This table lists 6 films with (100) faces that contain phosphorus together with their electron affinity, ionisation energy and minimum direct gap, each computed with LDA as implemented in SIESTA 5.4.2. The calculations employ structures relaxed in advance with PBEsol.

```
crystal          crystal structure   film  electron affinity (eV)  ionisation energy (eV)  minimum direct gap (eV)
Ga2InP3(100)                 I-4m2  5.9 Å                   5.028                    5.24                     0.71
Ga5SbP4(100)                 I-4m2  7.9 Å                   4.207                    4.69                     0.72
Al5As4P(100)                 I-4m2  8.0 Å                   4.368                    5.46                     1.56
Al2GaP3(100)                 I-4m2  7.7 Å                   4.451                    5.67                     1.65
AlGa4As3P2(100)              I-4m2  3.9 Å                   3.870                    5.53                     1.66
InB2P3(100)                   Imm2  3.4 Å                   4.015                    5.57                     1.68
```

Of the crystals considered, Ga2InP3(100) has the largest electron affinity, at 5.028 eV, whereas AlGa4As3P2(100) has the smallest, at 3.870 eV. The electron affinity and the minimum direct gap broadly move in opposite directions: where the former is larger, the latter is usually smaller. Al2GaP3(100) and Ga5SbP4(100) run counter to this tendency. The electron affinity of Al2GaP3(100) (4.451 eV) exceeds that of Ga5SbP4(100) (4.207 eV), whereas the minimum direct gap of Al2GaP3(100) (1.65 eV) is larger than that of Ga5SbP4(100) (0.72 eV).